Calculated change in volume per atom and density of states near the Fermi level of point defects in crystals that contain copper

For 11 point defects in crystals that contain copper, change in volume per atom and density of states near the Fermi level were calculated with PBEsol in VASP 6.6.1 and are tabulated below.

| crystal | crystal structure | defect | change in volume (%) | DOS within 0.4 eV of the Fermi level (states/eV per atom) |
|---|---|---|---|---|
| Ca3Cu2Cl2O4 | I4/mmm | 25% P | 16.795 | 0.326 |
| Al2NiCu | P4/mmm | 12.5% Pt | 1.607 | 0.241 |
| Al4CuIr | I422 | Cd-doped, cell of 24 atoms | 1.399 | 0.407 |
| AlCoCu | P3m1 | 11.1% Pt | 1.212 | 0.838 |
| AlCu | R-3m | Pt-doped, cell of 32 atoms | 0.456 | 0.325 |
| CaCuP | P6_3/mmc | S-doped, cell of 24 atoms | 0.182 | 0.316 |
| Nb2AlCu | Pmmm | 25% Ga, −0.5% biaxial strain in the (001) plane | 0.112 | 0.641 |
| Al5CuWMo | P4/mmm | 5% Ge | −0.042 | 0.210 |
| CuAg2Sn | Pmmn | 25% In | −0.569 | 0.281 |
| Cu2As | P4/nmm | 12.5% P | −1.113 | 0.302 |
| In4CuAg | I422 | Pt-doped, cell of 24 atoms | −1.222 | 0.371 |

Of all entries, AlCoCu with 11.1% Pt has the highest density of states near the Fermi level, at 0.838 states/eV per atom, and Al5CuWMo with 5% Ge the lowest, at 0.210 states/eV per atom. In this set, the density of states near the Fermi level does not follow the change in volume per atom in any clear way.